The lattice parameter b, density and formation energy of 9 crystals of space group Pm that contain oxygen were calculated with vdW-DF-C09 in SIESTA, and the results are collected in the following table.

| crystal | b (Å) | density (g/cm³) | formation energy (eV/atom) |
|---|---|---|---|
| HfTi2WO8 | 3.0080 | 7.3 | -3.0984 |
| TaNbO5 | 3.8631 | 6.1 | -2.9165 |
| Ta3VO10 | 3.7843 | 6.7 | -2.8782 |
| TaNb2VO10 | 3.7707 | 5.1 | -2.8041 |
| TaNb2PO10 | 3.7406 | 5.1 | -2.5387 |
| TaNb2AsO10 | 3.7817 | 5.3 | -2.3422 |
| WMoO6 | 3.7351 | 6.4 | -2.1844 |
| TaSbO5 | 3.8376 | 6.4 | -2.0122 |
| MgZn2CdO4 | 3.3564 | 5.1 | -1.8483 |

The lattice parameter b ranges from 3.0080 Å for HfTi2WO8 up to 3.8631 Å for TaNbO5. In this set of crystals, knowing the formation energy tells us little about the lattice parameter b. The 6 crystals that contain tantalum have a mean lattice parameter b of 3.7963 Å, while the others average 3.3665 Å.